Listed below are the minimum direct gaps of 10 crystals of three elements, as calculated with PBE in CP2K. The crystal structures had previously been relaxed with PBEsol. No calculation is required for the mean atomic mass, which is determined by the formula.

```json
[
  {"crystal": "GaIn3P4 (R3m)", "mean atomic mass (u)": 67.26, "minimum direct gap (eV)": 0.544},
  {"crystal": "AlGa4As5 (Imm2)", "mean atomic mass (u)": 68.05, "minimum direct gap (eV)": 0.625},
  {"crystal": "Ba3Pb2O7 (I4/mmm)", "mean atomic mass (u)": 78.20, "minimum direct gap (eV)": 0.854},
  {"crystal": "Sc4AlN5 (R-3m)", "mean atomic mass (u)": 27.68, "minimum direct gap (eV)": 1.295},
  {"crystal": "BaTiO3 (P4mm)", "mean atomic mass (u)": 46.64, "minimum direct gap (eV)": 2.251},
  {"crystal": "Zr3Si3N8 (R3)", "mean atomic mass (u)": 33.57, "minimum direct gap (eV)": 2.493},
  {"crystal": "ZrSiO4 (P-42_1m)", "mean atomic mass (u)": 30.55, "minimum direct gap (eV)": 2.692},
  {"crystal": "LiVO3 (C2/c)", "mean atomic mass (u)": 21.18, "minimum direct gap (eV)": 3.174},
  {"crystal": "KTaO3 (R-3)", "mean atomic mass (u)": 53.61, "minimum direct gap (eV)": 4.745},
  {"crystal": "LiBO2 (I-42d)", "mean atomic mass (u)": 12.44, "minimum direct gap (eV)": 7.914}
]
```

An inverse relation between minimum direct gap and mean atomic mass is seen: the crystals with a larger minimum direct gap mostly show a lower mean atomic mass. Counter to the trend, KTaO3 shows a mean atomic mass of 53.61 u, which is higher than the 27.68 u found for Sc4AlN5, even though KTaO3 has the larger minimum direct gap (4.745 eV against 1.295 eV). The tendency is also broken by Ba3Pb2O7 and GaIn3P4. The minimum direct gap of Ba3Pb2O7 (0.854 eV) is larger than that of GaIn3P4 (0.544 eV), but the mean atomic mass of Ba3Pb2O7 (78.20 u) is higher than the 67.26 u reported for GaIn3P4. Values of the minimum direct gap range from 0.544 eV for GaIn3P4 to 7.914 eV for LiBO2.